Crystals of two elements: Fermi velocity, density of states near the Fermi level and volume per atom

All values in the table were calculated with optB88-vdW using Quantum ESPRESSO. They cover the Fermi velocity, density of states near the Fermi level and volume per atom of 12 crystals of two elements.

```
crystal,mean Fermi velocity (×10⁵ m/s),DOS within 0.2 eV of the Fermi level (states/eV per atom),volume per atom (Å³)
TaN (rock salt),9.600,0.43,10.8
CuO (P4_2/mmc),2.988,0.55,11.1
ZrN (rock salt),9.933,0.34,12.1
W2Mo (I4/mmm),7.197,0.54,16.0
MoAs (NiAs type),4.977,0.54,16.4
CuAu3 (Cmmm),10.779,0.31,16.6
Ta2Mo (I4/mmm),4.987,0.92,17.1
WSi2 (fluorite),4.732,0.77,17.3
ZnAu3 (Cmmm),9.098,0.32,17.3
AgAu3 (Cmmm),11.971,0.30,17.9
ScAg (CsCl type),4.326,0.84,19.9
LiMg (CsCl type),8.937,0.41,20.2
```

The largest volume per atom belongs to LiMg and the smallest volume per atom to TaN. Sorting by density of states near the Fermi level leaves the volume per atom without a recognizable pattern. CuO and W2Mo are close in density of states near the Fermi level, at 0.55 states/eV per atom and 0.54 states/eV per atom, yet their volume per atom differs markedly, 11.1 Å³ for CuO and 16.0 Å³ for W2Mo.